**Computed values of density, minimum direct gap, effective electron mass and effective hole mass for crystals of space group R-3m**

Using r2SCAN+D3(BJ) in the unnamed code, the density, minimum direct gap, effective electron mass and effective hole mass were calculated for 9 crystals of space group R-3m, and these values make up the table below.

\begin{tabular}{lrrrr}
\hline
crystal & density (g/cm³) & minimum direct gap (eV) & electron mass (mₑ) & hole mass (mₑ) \\
\hline
ScInN2 & 6.57 & 3.111 & 0.7 & 0.42 \\
LuYSe2F2 & 6.27 & 3.135 & 0.5 & 0.43 \\
MgGa2Se4 & 4.75 & 0.826 & 0.1 & 0.70 \\
ScAgO2 & 5.63 & 3.237 & 0.6 & 0.71 \\
Al4GaN5 & 4.91 & 5.006 & 0.4 & 0.94 \\
Mg3Zn2O5 & 5.04 & 3.751 & 0.3 & 1.13 \\
LiScO2 & 2.82 & 4.465 & 0.6 & 1.17 \\
MgSc2Se4 & 3.75 & 2.211 & 1.8 & 1.17 \\
LiCuCl2 & 3.63 & 2.846 & 0.4 & 1.91 \\
\hline
\end{tabular}

- The two ends of the range of density are ScInN2, with the highest density of 6.57 g/cm³, and LiScO2, with the lowest density of 2.82 g/cm³.
- Crystals with a higher density tend to have a smaller effective hole mass, although this is a general tendency and not a strict rule.
- When Mg3Zn2O5 and MgGa2Se4 are compared, the tendency is reversed: Mg3Zn2O5 has the higher density, 5.04 g/cm³ against 4.75 g/cm³, yet its effective hole mass is larger, 1.13 mₑ against 0.70 mₑ.